Calculated Debye temperature and maximum zone-centre phonon frequency without LO shift for crystals of space group R3m that contain sulfur

Using UPET 0.3.1 at the PET-OMat-S level, we computed the Debye temperature and maximum zone-centre phonon frequency without LO shift of 17 crystals of space group R3m that contain sulfur. The table collects these results.

| crystal | elastic Debye temperature (K) | max. phonon at Γ, no LO shift (cm⁻¹) |
|---|---|---|
| MgBe3SeS3 | 486 | 612.24 |
| LiAlS2 | 379 | 556.76 |
| MgZn4S5 | 353 | 383.95 |
| Be4CdTeS4 | 353 | 611.84 |
| NaZrS2 | 349 | 328.05 |
| Zn5SeS4 | 334 | 325.04 |
| V4SeS7 | 317 | 385.57 |
| ZnAlSbS | 289 | 401.17 |
| Be3Hg2Se3S2 | 271 | 583.85 |
| NaSbSeS | 251 | 221.85 |
| Zn3Cd2TeS4 | 244 | 317.45 |
| MgCu3HgS5 | 220 | 365.35 |
| AlHgSbS | 214 | 409.46 |
| Cd5TeSeS3 | 192 | 274.91 |
| Cd5Se4S | 188 | 257.93 |
| ZnCd4Te3S2 | 185 | 269.85 |
| AgSbS2 | 164 | 302.29 |

No crystal in the table exceeds MgBe3SeS3 in Debye temperature (486 K), and none falls below AgSbS2 (164 K). Compare the Debye temperature with the maximum zone-centre phonon frequency without LO shift: where one is higher, the other is usually higher too. Zn5SeS4 and AlHgSbS go against this. The Debye temperature is higher for Zn5SeS4 (334 K) than for AlHgSbS (214 K), whereas the maximum zone-centre phonon frequency without LO shift of Zn5SeS4, 325.04 cm⁻¹, is lower than that of AlHgSbS, 409.46 cm⁻¹. Compare also MgZn4S5 with Be3Hg2Se3S2. With 353 K against 271 K, MgZn4S5 has the higher Debye temperature, while its maximum zone-centre phonon frequency without LO shift is lower: 383.95 cm⁻¹ for MgZn4S5 and 583.85 cm⁻¹ for Be3Hg2Se3S2. Compare Be4CdTeS4 and NaZrS2. The Debye temperature hardly differs (353 K against 349 K), while the maximum zone-centre phonon frequency without LO shift differs clearly (611.84 cm⁻¹ against 328.05 cm⁻¹).